Using PBE+U in VASP, we calculated the volume per atom, net spin moment per atom outside the frozen 4f shells and formation energy of 13 crystals of four elements, and the results are collected in the table below. The mean atomic mass is given by the formula of each crystal, not by the calculations.

```
crystal             volume per atom (Å³)  net moment per atom, without frozen 4f (μB)  mean atomic mass (u)  formation energy (eV/atom)
TbErFe2O6 (P1)                      12.8                                         0.00                    53                      -2.886
GdTbFe8B2 (P6/mmm)                  13.1                                         0.68                    65                      -0.215
KNdV3O8 (R-3)                       14.3                                         0.23                    36                      -2.519
GdTmMo12P7 (P-6)                    15.4                                         0.34                    81                      -0.517
Gd2TmPd4Ge4 (Immm)                  19.2                                         1.31                   109                      -0.851
Gd2Ho2B2C3 (Pbam)                   17.1                                         1.60                    78                      -0.264
GdHo2NiOs (C2/m)                    23.4                                         1.51                   147                      -0.258
Tb2MnNiO6 (P2_1/c)                  11.2                                         0.50                    53                      -2.862
NdCrSO6 (P-31c)                     11.7                                         0.33                    36                      -2.362
Ba3SmV2O8 (Amm2)                    14.9                                         0.21                    57                      -3.038
Tb2VMnO6 (P2_1/c)                   12.0                                         0.00                    52                      -3.174
NdGd2Ga10Rh (Pmmm)                  20.3                                         0.00                    90                      -0.560
GdErNiSb2 (P6_3mc)                  24.3                                         1.41                   125                      -0.954
```

The net spin moment per atom outside the frozen 4f shells and the formation energy move together for most of these crystals, a larger net spin moment per atom outside the frozen 4f shells generally coming with a higher formation energy. The trend is not without exceptions. The net spin moment per atom outside the frozen 4f shells of Tb2MnNiO6 is larger than that of NdGd2Ga10Rh, 0.50 μB compared with 0.00 μB, but the formation energy of Tb2MnNiO6 is lower: -2.862 eV/atom against -0.560 eV/atom.

GdErNiSb2 and GdTmMo12P7 break the pattern too: GdErNiSb2 has the larger net spin moment per atom outside the frozen 4f shells (1.41 μB against 0.34 μB), yet its formation energy, at -0.954 eV/atom, is lower than that of GdTmMo12P7 (-0.517 eV/atom). Averaged over the 7 crystals that contain gadolinium, the net spin moment per atom outside the frozen 4f shells is 0.98 μB. For the others, it is 0.21 μB.